The data set covers 11 crystals that contain sulfur. Their mean nearest-neighbour distance and band gap are computed values, from vdW-DF-cx calculations run in SIESTA.

| crystal | structure | mean nearest-neighbour distance (Å) | band gap (eV) |
|---|---|---|---|
| Zr2Se3S | P3m1 | 2.67 | 0.0 |
| CoSBr | Pmmn | 2.29 | 0.0 |
| Ba2BiSbS6 | C2/m | 2.69 | 0.0 |
| PtSeS | P3m1 | 2.47 | 0.0 |
| TaMo3S8 | P-6m2 | 2.43 | 0.0 |
| Pt4Te3Se3S2 | P3m1 | 2.57 | 0.0 |
| NbVW2S8 | Pmm2 | 2.40 | 0.0 |
| ZnPbS2 | R3m | 2.48 | 0.7 |
| GaAgSeS | I2_12_12_1 | 2.40 | 0.8 |
| Cd2SeS | P-4m2 | 2.58 | 0.8 |
| NaCrS2 | R-3m | 2.52 | 1.0 |

The values of mean nearest-neighbour distance span from 2.29 Å (CoSBr) up to 2.69 Å (Ba2BiSbS6). Sorting by band gap does not bring the values of mean nearest-neighbour distance into any recognisable order.